Values for effective electron mass and band gap of 17 crystals that contain gallium come from r2SCAN+rVV10 calculations run in the unnamed plane-wave code.

```
crystal      structure  electron mass (mₑ)  band gap (eV)
GaBP2            P-6m2                0.35           0.72
GaIn3Se3S         P3m1                0.13           0.90
Ga2B2AsN3         Pmm2                0.36           1.25
AlGaAg2S4         Ama2                0.23           0.61
GaTlSeS          P-6m2                0.11           0.70
Li12Ga4SO11       Amm2                0.53           2.22
YSc4GaN6          Cmmm                0.29           0.58
Al2Ga3InN6        P31m                0.22           2.57
Al2GaAs3        Cmc2_1                0.30           1.64
AlGa5As6            R3                0.09           1.13
LaGaIn2O6           R3                0.27           2.62
Sc4GaN5           Immm                0.32           0.79
Ga4SbAsP2        I-42m                0.11           1.00
AlGaSbAs           R3m                0.23           0.79
Sc4GaN5           C2/m                0.33           0.79
TaGaO4            P2/c                0.92           4.11
Ga2Ge2O5         P-3m1                0.83           0.63
```

The band gap ranges from 0.58 eV for YSc4GaN6 to 4.11 eV for TaGaO4. There is no clear relation between the effective electron mass and the band gap in this table. Mean band gap: 2.40 eV for the 4 crystals that contain oxygen, 1.04 eV for the others.